Listed below are 8 elemental crystals, each with its volume per atom and density as calculated with r2SCAN+D4 in VASP.

| crystal | structure | volume per atom (Å³) | density (g/cm³) |
|---|---|---|---|
| Se | C2/m | 22.53 | 5.82 |
| Ag | R-3m | 17.07 | 10.50 |
| K | bcc | 75.08 | 0.86 |
| Li | bcc | 20.96 | 0.55 |
| Te | P3_121 | 34.60 | 6.12 |
| S | P3_121 | 25.26 | 2.11 |
| Be | hcp | 7.86 | 1.90 |
| Bi | R-3m | 35.76 | 9.70 |

In this table the volume per atom and the density show no clear relation. The density of a crystal is the mean atomic mass over the volume per atom, and for masses in u and volumes in Å³ a factor of 1.6605 converts the result to g/cm³.